The table lists the Debye temperature, elastic constant C12, longitudinal speed of sound and Poisson's ratio of 13 crystals of space group R-3m that contain silicon, calculated with PET-OMat-S in UPET 0.3.1.

```
crystal     elastic Debye temperature (K)  C12 (GPa)  longitudinal speed of sound (km/s)  Poisson's ratio
VCoSi4                             530.39     123.29                               7.201            0.301
Co4RuSi10                          497.22     111.76                               6.941            0.325
MgAl3Si8                           431.22      51.82                               6.514            0.313
Ti2NiRuSi2                         370.33     132.37                               5.987            0.366
IrRuSi4                            343.09     138.71                               5.717            0.376
Zr2NiRuSi2                         335.76     109.63                               5.490            0.354
PdRuSi4                            237.65     136.50                               5.478            0.443
NiIr3Si8                           286.93     128.94                               5.212            0.403
Hf2SiC                             337.63     107.39                               4.874            0.315
CoPt3Si8                           235.32     112.07                               4.761            0.424
Hf2NiRuSi2                         284.38     106.91                               4.619            0.353
LaCo2Si                            279.66      42.64                               4.253            0.323
SiSn                               237.66      32.84                               4.124            0.312
```

- The elastic constant C12 and the Poisson's ratio largely increase together: the higher the Poisson's ratio, the higher the elastic constant C12 in most cases.
- An exception to this tendency is Hf2NiRuSi2: its Poisson's ratio is higher than that of VCoSi4 (0.353 against 0.301), yet its elastic constant C12 is lower (106.91 GPa against 123.29 GPa).
- The highest elastic constant C12 in the table is found for IrRuSi4 (138.71 GPa), the lowest for SiSn (32.84 GPa).
- A steady fall of the elastic constant C12 is found along the series Ti2NiRuSi2 132.37 GPa, Zr2NiRuSi2 109.63 GPa, Hf2NiRuSi2 106.91 GPa, in which a single element is replaced by the next one down its group.
- A similar Poisson's ratio does not imply a similar elastic constant C12, as seen for MgAl3Si8 (0.313, 51.82 GPa) and Hf2SiC (0.315, 107.39 GPa).

Calculations of this kind do not show whether all of these crystals can be made. Some of them exist only on paper.